Here we collect the densities of states near the Fermi level of 13 crystals of space group P-6m2. The values come from calculations with LAK, run in VASP 6.6.1. The crystal structures had been relaxed with PBEsol before these calculations. The mean atomic mass is not a calculated result. It follows from the formula.

| crystal | DOS within 0.2 eV of the Fermi level (states/eV per atom) | mean atomic mass (u) |
|---|---|---|
| Ni4HgGe | 0.661 | 85 |
| Cr4AlGeC2 | 0.752 | 41 |
| Cu3Ge | 0.266 | 66 |
| PtIr9 | 1.184 | 193 |
| Na4SrCS | 0.129 | 32 |
| La2AgPtGe2 | 0.424 | 121 |
| CdNi4Ge | 0.641 | 70 |
| Cr4AlPbC2 | 0.298 | 58 |
| Ge3Pb | 0.095 | 106 |
| TaW4C5 | 0.237 | 98 |
| Cr4AlSnC2 | 0.439 | 47 |
| W2MoN3 | 0.538 | 84 |
| Mg7Sn | 0.435 | 36 |

The density of states near the Fermi level and the mean atomic mass show no clear relation in this table.